Calculated minimum direct gaps for crystals of space group Fm-3m

Below you'll find 15 crystals of space group Fm-3m with their minimum direct gaps. These are calculated values. The method was HSEsol, run in VASP 6.6.1. The crystal structures had been relaxed beforehand with PBE, a different method from the one used here. The mean atomic mass column comes straight from the formula, not from any calculation.

| crystal | mean atomic mass (u) | minimum direct gap (eV) |
|---|---|---|
| Ba2ZrSnO6 | 58.06 | 5.36 |
| YPb2BiO6 | 80.83 | 3.31 |
| ScTaPb2S6 | 83.27 | 0.73 |
| Ba2LaNbO6 | 60.25 | 4.39 |
| Cs2NiF6 | 48.72 | 4.29 |
| BaSrHf2O6 | 67.79 | 5.02 |
| Ba2HfTiO6 | 59.70 | 3.77 |
| InPb2BiO6 | 83.42 | 0.90 |
| Rb2HfCl6 | 62.46 | 5.41 |
| Ba2ScNbO6 | 50.85 | 4.07 |
| Li6CdCl8 | 29.18 | 5.52 |
| ScPb2SbO6 | 67.71 | 4.06 |
| Ca2ZrTiO6 | 31.52 | 3.88 |
| ScPb2BiO6 | 76.43 | 3.26 |
| Ba3WS6 | 78.82 | 0.66 |

Crystals with a larger minimum direct gap mostly have a lower mean atomic mass. It is a tendency, not a strict rule. Rb2HfCl6 and Ca2ZrTiO6 go against this. Rb2HfCl6 has the larger minimum direct gap, 5.41 eV against 3.88 eV. Yet its mean atomic mass is higher, 62.46 u against 31.52 u. BaSrHf2O6 and Ba2HfTiO6 form a further exception. BaSrHf2O6 has 5.02 eV for its minimum direct gap and Ba2HfTiO6 has 3.77 eV, so the minimum direct gap of BaSrHf2O6 is larger. Even so, BaSrHf2O6 has a mean atomic mass of 67.79 u, which is higher than the 59.70 u of Ba2HfTiO6.